# Table of substitution energy, change in volume per atom and distance to the site's neighbours for point defects in crystals that contain tin

The table below lists the substitution energy, change in volume per atom and distance to the site's neighbours of 9 point defects in crystals that contain tin, which we calculate with PBE+D3(BJ) in VASP 6.6.1.

```
crystal    crystal structure                                                                 defect  substitution energy (eV)  change in volume (%)  mean distance to neighbours (Å)
TiSnSeS3                P3m1                                              P-doped, cell of 24 atoms                       1.7                  -2.3                           2.4556
SnSe2              CdI2 type                                             Ge-doped, cell of 27 atoms                       0.8                  -1.2                           2.6165
SnS2                  P6_3mc                                             Cl-doped, cell of 24 atoms                      -0.2                   1.0                           2.7532
SnSeS                 P6_3mc  As-doped, +0.75% biaxial strain in the (0001) plane, cell of 24 atoms                       1.6                   0.2                           2.7560
ZrSnSe4                 P2/m                                             In-doped, cell of 24 atoms                       0.2                  -0.5                           2.7807
SnTeS                   P3m1                                             Cl-doped, cell of 24 atoms                      -0.4                   1.6                           2.8265
TiSnSe4                 P2/m                                             Bi-doped, cell of 24 atoms                       0.4                   1.2                           2.8608
ZrSnSe2S2                 Pm                                              I-doped, cell of 24 atoms                      -0.7                   3.8                           3.0204
Sn2TeS3                 P3m1                                              I-doped, cell of 24 atoms                      -0.9                   1.5                           3.1194
```

The table places I-doped ZrSnSe2S2 at one end of the change in volume per atom range, with 3.8 %, and P-doped TiSnSeS3 at the other, with -2.3 %. As a rule, where the change in volume per atom is larger, the distance to the site's neighbours is larger too. Compare Cl-doped SnS2 with In-doped ZrSnSe4: Cl-doped SnS2 has the larger change in volume per atom, 1.0 % against -0.5 %, while its distance to the site's neighbours of 2.7532 Å is smaller than the 2.7807 Å of In-doped ZrSnSe4. All defects here carry no charge. We take their energies for atoms exchanged with the pure elements.